The 10 crystals of space group Cm in the table were treated with r2SCAN+rVV10 in VASP 6.6.1, and their band gap, effective electron mass and formation energy are given as calculated.

| crystal | band gap (eV) | electron mass (mₑ) | formation energy (eV/atom) |
|---|---|---|---|
| W4Te7Se | 0.92 | 0.62 | −0.1358 |
| SrSn3O4 | 0.92 | 1.25 | −1.6873 |
| W2Te3S | 0.96 | 0.62 | −0.2767 |
| Mo4TeS7 | 0.73 | 0.62 | −0.9461 |
| Mo4Te3S5 | 0.71 | 0.71 | −0.7520 |
| Mg4Te3S | 2.41 | 0.29 | −1.1542 |
| Ge7SnSe8 | 1.01 | 0.24 | −0.2419 |
| Ge4Se3S | 1.09 | 0.25 | −0.2397 |
| Mg3GeO4 | 2.58 | 0.47 | −2.4641 |
| W2Mo2Te5Se2S | 0.81 | 0.53 | −0.3860 |

Crystals with a larger effective electron mass tend to have a smaller band gap. The trend does not hold for Mg3GeO4 relative to Ge7SnSe8. The effective electron mass is larger for Mg3GeO4 (0.47 mₑ) than for Ge7SnSe8 (0.24 mₑ), while the band gap is larger for Mg3GeO4 (2.58 eV) than for Ge7SnSe8 (1.01 eV). A further exception is SrSn3O4, which has a larger effective electron mass than Mo4TeS7 (1.25 mₑ against 0.62 mₑ) but a larger band gap (0.92 eV against 0.73 eV). The band gap ranges from 0.71 eV for Mo4Te3S5 to 2.58 eV for Mg3GeO4.